## Density of states near the Fermi level and mean nearest-neighbour distance of crystals of space group P4/mmm

Calculations with PBE in SIESTA 5.4.2 supply the density of states near the Fermi level and mean nearest-neighbour distance of 11 crystals of space group P4/mmm, which the following table sets side by side. One column, the mean atomic mass, stands apart: the formula determines it, not the calculations.

```json
[
  {"crystal": "CoPt", "DOS within 0.2 eV of the Fermi level (states/eV per atom)": 1.158, "mean atomic mass (u)": 127, "mean nearest-neighbour distance (Å)": 2.67},
  {"crystal": "RuMo", "DOS within 0.2 eV of the Fermi level (states/eV per atom)": 1.091, "mean atomic mass (u)": 99, "mean nearest-neighbour distance (Å)": 2.75},
  {"crystal": "TaNbCo6", "DOS within 0.2 eV of the Fermi level (states/eV per atom)": 1.044, "mean atomic mass (u)": 78, "mean nearest-neighbour distance (Å)": 2.57},
  {"crystal": "TaRh2Ir", "DOS within 0.2 eV of the Fermi level (states/eV per atom)": 0.484, "mean atomic mass (u)": 145, "mean nearest-neighbour distance (Å)": 2.75},
  {"crystal": "Nb2RuMo", "DOS within 0.2 eV of the Fermi level (states/eV per atom)": 0.469, "mean atomic mass (u)": 96, "mean nearest-neighbour distance (Å)": 2.77},
  {"crystal": "Ag6AsP", "DOS within 0.2 eV of the Fermi level (states/eV per atom)": 0.343, "mean atomic mass (u)": 94, "mean nearest-neighbour distance (Å)": 2.89},
  {"crystal": "YTiSO2", "DOS within 0.2 eV of the Fermi level (states/eV per atom)": 0.330, "mean atomic mass (u)": 40, "mean nearest-neighbour distance (Å)": 2.20},
  {"crystal": "Ca2TiNbO6", "DOS within 0.2 eV of the Fermi level (states/eV per atom)": 0.216, "mean atomic mass (u)": 32, "mean nearest-neighbour distance (Å)": 2.14},
  {"crystal": "BeHgS2", "DOS within 0.2 eV of the Fermi level (states/eV per atom)": 0.213, "mean atomic mass (u)": 68, "mean nearest-neighbour distance (Å)": 2.60},
  {"crystal": "TaPb2SbO6", "DOS within 0.2 eV of the Fermi level (states/eV per atom)": 0.162, "mean atomic mass (u)": 81, "mean nearest-neighbour distance (Å)": 2.23},
  {"crystal": "ZrHf3C4", "DOS within 0.2 eV of the Fermi level (states/eV per atom)": 0.142, "mean atomic mass (u)": 84, "mean nearest-neighbour distance (Å)": 2.33}
]
```

Between Ca2TiNbO6, at 2.14 Å, and Ag6AsP, at 2.89 Å, lie the mean nearest-neighbour distances of all the other crystals. Crystals with a higher mean atomic mass mostly have a larger mean nearest-neighbour distance as well.

Compare CoPt with Ag6AsP. The mean atomic mass is higher for CoPt, 127 u against 94 u, and still the mean nearest-neighbour distance of CoPt is smaller: 2.67 Å against 2.89 Å. Another exception involves TaPb2SbO6 and BeHgS2. The mean atomic mass of TaPb2SbO6 is higher, at 81 u compared with 68 u, but its mean nearest-neighbour distance is smaller: 2.23 Å versus 2.60 Å.